Listed here are 8 crystals that contain antimony with their density, formation energy and density of states near the Fermi level, calculated at the r2SCAN level using the unnamed plane-wave code.

```
crystal     structure  density (g/cm³)  formation energy (eV/atom)  DOS within 0.2 eV of the Fermi level (states/eV per atom)
Pt7Sb           Fm-3m           19.405                     -0.0985                                                      1.029
Cu3Sb            Pmmn            8.889                      0.1011                                                      0.261
La2InNiSb4      P-4m2            7.371                     -0.7313                                                      0.240
SnSb7             R-3            6.675                      0.1385                                                      0.443
GaAlSb2          C222            6.015                      0.0811                                                      0.339
YScSb          P4/nmm            5.520                     -1.0286                                                      0.811
AlIn2SbP2        I4mm            5.245                     -0.0710                                                      0.332
Mg6AgSb          Amm2            3.565                     -0.0853                                                      0.301
```

The density is highest for Pt7Sb and lowest for Mg6AgSb, with values of 19.405 g/cm³ and 3.565 g/cm³. The density does not follow the density of states near the Fermi level in any evident way here.